## Crystals of space group P-43m: density and volume per atom

I calculated the density and volume per atom of 16 crystals of space group P-43m with PBE in the unnamed plane-wave code, and the table below lists the results. Mean atomic masses follow from the formulas alone.

```
crystal   mean atomic mass (u)  density (g/cm³)  volume per atom (Å³)
Sr4O3                    56.93              3.5                 26.75
Y4Sn3N4                  69.80              4.5                 25.84
Si7C                     26.08              2.5                 17.52
Mg4BrO3                  28.14              3.0                 15.75
MgCd3Te4                108.99              5.1                 35.79
LiMo3O4                  44.85              6.4                 11.59
Zr3SiO8                  35.81              5.5                 10.79
Ga4SbAs3                 78.18              5.1                 25.25
Cd3HgTe4                131.03              6.0                 36.42
Si5C3                    22.06              2.9                 12.70
Al3GaSb4                 79.71              4.4                 30.15
MgCd3Se4                 84.68              4.9                 28.97
Cd4Se3S                  89.83              5.2                 28.76
ScAl3N4                  22.74              3.2                 11.65
PdTe5                   124.07              5.0                 40.85
Zn3BeTe4                 89.44              5.4                 27.66
```

The volume per atom and the mean atomic mass tend to rise together in this table, although a few rows break the pattern. I note Si7C as an exception. Against LiMo3O4, it has the larger volume per atom (17.52 Å³ against 11.59 Å³), while its mean atomic mass is lower (26.08 u against 44.85 u). The volume per atom of PdTe5, 40.85 Å³, is the largest volume per atom here, while that of Zr3SiO8, 10.79 Å³, is the smallest volume per atom. PBE usually gives volumes slightly larger than measured, so these densities are likely a bit too low.